# Mean nearest-neighbour distance, density and formation energy across crystals of four elements

Below are calculated values of the mean nearest-neighbour distance, density and formation energy for 18 crystals of four elements. The method throughout was PBEsol, run in the unnamed plane-wave code. The column of mean atomic mass comes from the chemical formula, not from the calculations.

| crystal | mean atomic mass (u) | mean nearest-neighbour distance (Å) | density (g/cm³) | formation energy (eV/atom) |
|---|---|---|---|---|
| LiInAuSn (F-43m) | 109.4 | 2.9602 | 9.1 | -0.2382 |
| CuAgPdSn (Pm) | 99.1 | 2.7239 | 10.4 | -0.1832 |
| Hf5TaCN5 (P3m1) | 96.3 | 2.2376 | 14.0 | -1.6167 |
| GaCu2Ag4Sn (Amm2) | 93.4 | 2.7498 | 9.7 | 0.0165 |
| In4TeSeC2 (R3m) | 86.2 | 2.3331 | 6.2 | 0.4459 |
| AlInSn4P2 (P-6m2) | 84.8 | 2.8049 | 6.0 | 0.0339 |
| Ba2BiSbO6 (R-3) | 70.1 | 2.1787 | 7.5 | -2.1136 |
| Ni4SbAs2P (Pmm2) | 67.2 | 2.3699 | 7.8 | -0.3281 |
| CaZn5CdFe5 (P3m1) | 63.2 | 2.5259 | 7.1 | 0.1063 |
| AlFeBi2O6 (Fm-3m) | 59.7 | 2.0317 | 9.4 | -1.5916 |
| Zn2CdCo6Si3 (Cmmm) | 56.8 | 2.3757 | 8.3 | -0.3708 |
| Ba2LiReO6 (Fm-3m) | 56.4 | 2.1016 | 7.2 | -2.4616 |
| MgZnHgO3 (P3m1) | 56.4 | 1.9955 | 7.0 | -1.4038 |
| Sr3ZrIrO7 (I4mm) | 54.9 | 2.1373 | 6.6 | -2.5411 |
| Al6Ni2CuPt (P3m1) | 53.8 | 2.4188 | 6.2 | -0.6184 |
| CeYNi6B4 (P6/mmm) | 52.0 | 2.2256 | 7.9 | -0.4362 |
| TiNb2AlC2 (P6_3/mmc) | 47.4 | 2.2669 | 6.1 | -0.7350 |
| SrSc2ZrO6 (P4/mmm) | 36.5 | 2.1222 | 4.9 | -2.9588 |

For mean nearest-neighbour distance, the extremes are LiInAuSn at 2.9602 Å and MgZnHgO3 at 1.9955 Å, the former being the largest and the latter the smallest in the set. Mean nearest-neighbour distance and formation energy broadly go together here: a larger mean nearest-neighbour distance usually comes with a higher formation energy. Compare LiInAuSn and In4TeSeC2. Although LiInAuSn has the larger mean nearest-neighbour distance (2.9602 Å, with 2.3331 Å for In4TeSeC2), its formation energy is lower, at -0.2382 eV/atom against 0.4459 eV/atom.